# Table of lattice parameter a and longitudinal speed of sound, crystals of the Cu3Au type

This table covers 15 crystals of the Cu3Au type. The columns give lattice parameter a and longitudinal speed of sound, calculated with MACE-MPA-0 in MACE.

```
crystal	a (Å)	longitudinal speed of sound (km/s)
NbIr3	3.9325	5.94
Co3Cu	3.5492	5.83
AgMo3	3.9949	5.47
Ni3Sn	3.7223	5.41
Ti3Zn	4.0131	5.31
Fe3Mo	3.5943	5.23
MnPt3	3.9293	4.55
Cu3Ag	3.7870	4.36
LaGe3	4.4513	4.19
ZnPt3	3.9270	4.02
La3Al	4.9821	3.38
La3In	5.0758	3.14
La3Mg	5.1431	2.86
MgIn3	4.6499	2.83
LuTl3	4.7280	2.44
```

The longitudinal speed of sound is highest for NbIr3 (5.94 km/s) and lowest for LuTl3 (2.44 km/s). Sorted by longitudinal speed of sound, the crystals show a mostly falling lattice parameter a. A crystal with a higher longitudinal speed of sound usually has a smaller lattice parameter a. Compare NbIr3 and Fe3Mo. For NbIr3, the longitudinal speed of sound is 5.94 km/s, for Fe3Mo it is 5.23 km/s. So the longitudinal speed of sound of NbIr3 is higher. But the lattice parameter a of NbIr3, 3.9325 Å, is larger than that of Fe3Mo, 3.5943 Å. The mean longitudinal speed of sound is 3.39 km/s for the 4 crystals that contain lanthanum. It is 4.67 km/s for the rest.